Each row is one of 6 crystals that contain silicon, with its longitudinal speed of sound and elastic constant C44 as calculated with PET-OMat-S in UPET 0.3.1.

```
crystal             longitudinal speed of sound (km/s)  C44 (GPa)
ScCdSi (P-6m2)                                     4.4      49.15
Co6Ni2SiGe3 (P3m1)                                 5.3      39.79
Cr3Si (Pm-3n)                                      8.0     141.45
CoSi (P2_13)                                       7.5     122.00
CaSi2 (P4_332)                                     5.9      29.65
NiRuSi (P-62m)                                     6.0     106.00
```

Broadly, crystals with a higher elastic constant C44 also have a higher longitudinal speed of sound, though not every pair follows this. Not every pair fits. With 49.15 GPa, ScCdSi has a higher elastic constant C44 than CaSi2 (29.65 GPa), and still its longitudinal speed of sound of 4.4 km/s is lower than that of CaSi2, 5.9 km/s. Nothing in the table has a longitudinal speed of sound above that of Cr3Si, 8.0 km/s, or below that of ScCdSi, 4.4 km/s.